### Table of surface energy and mean nearest-neighbour distance for films with (001) faces

The following 10 films with (001) faces were calculated with r2SCAN, using the unnamed plane-wave code. For each crystal the table shows the surface energy and mean nearest-neighbour distance.

```json
[
  {"crystal": "HfVN2(001)", "crystal structure": "Pmmn", "film": "10.2 Å", "surface energy (J/m²)": 2.557, "mean nearest-neighbour distance (Å)": 2.12},
  {"crystal": "W2MoSi6(001)", "crystal structure": "C222", "film": "13.2 Å", "surface energy (J/m²)": 2.107, "mean nearest-neighbour distance (Å)": 2.50},
  {"crystal": "Zr2Ag(001)", "crystal structure": "I4/mmm", "film": "6.0 Å", "surface energy (J/m²)": 2.457, "mean nearest-neighbour distance (Å)": 2.97},
  {"crystal": "HfO2(001)", "crystal structure": "rutile", "film": "9.6 Å", "surface energy (J/m²)": 1.945, "mean nearest-neighbour distance (Å)": 1.97},
  {"crystal": "NiSbS(001)", "crystal structure": "P2_13", "film": "5.9 Å", "surface energy (J/m²)": 0.538, "mean nearest-neighbour distance (Å)": 2.34},
  {"crystal": "MgCu4P2(001)", "crystal structure": "P4_2/mnm", "film": "5.6 Å", "surface energy (J/m²)": 1.045, "mean nearest-neighbour distance (Å)": 2.29},
  {"crystal": "Ta8Au(001)", "crystal structure": "I4/mmm", "film": "6.8 Å", "surface energy (J/m²)": 2.941, "mean nearest-neighbour distance (Å)": 2.76},
  {"crystal": "La(001)", "crystal structure": "fcc", "film": "15.4 Å", "surface energy (J/m²)": 0.730, "mean nearest-neighbour distance (Å)": 3.60},
  {"crystal": "CrAl(001)", "crystal structure": "P4/nmm", "film": "11.6 Å", "surface energy (J/m²)": 1.263, "mean nearest-neighbour distance (Å)": 2.49},
  {"crystal": "LaAs(001)", "crystal structure": "rock salt", "film": "6.1 Å", "surface energy (J/m²)": 0.618, "mean nearest-neighbour distance (Å)": 2.98}
]
```

Looking at the surface energy column, the largest value is 2.941 J/m² for Ta8Au(001) and the smallest is 0.538 J/m² for NiSbS(001). Knowing the mean nearest-neighbour distance of a crystal in this table tells you little about its surface energy. Zr2Ag(001) and LaAs(001) have nearly the same mean nearest-neighbour distance (2.97 Å and 2.98 Å) but clearly different surface energies: 2.457 J/m² and 0.618 J/m².